The table lists formation energy and mean nearest-neighbour distance for 8 crystals that contain lanthanum. All values were calculated with SevenNet-0 in SevenNet.

| crystal | structure | formation energy (eV/atom) | mean nearest-neighbour distance (Å) |
|---|---|---|---|
| LaIn3 | Cu3Au type | −0.4990 | 3.39 |
| LaNi2Si2 | I4/mmm | −0.8064 | 2.51 |
| LaAuSn | P6_3mc | −0.8825 | 2.96 |
| La2Pd4As3P | Amm2 | −0.9477 | 2.61 |
| LaNi2P2 | I4/mmm | −1.0207 | 2.47 |
| LaY2AlO6 | R3 | −3.2788 | 2.08 |
| LaScO3 | cubic perovskite | −3.3790 | 2.21 |
| LaLuSc2O6 | P-3m1 | −3.5483 | 2.12 |

Sorting by the mean nearest-neighbour distance roughly sorts the crystals by the formation energy as well, in the same direction. The tendency does not hold for LaAuSn and LaNi2Si2. LaAuSn has a larger mean nearest-neighbour distance (2.96 Å vs. 2.51 Å). Its formation energy is nonetheless lower (−0.8825 eV/atom vs. −0.8064 eV/atom). The mean formation energy is −3.4020 eV/atom among the 3 crystals that contain oxygen. It is −0.8313 eV/atom among the others.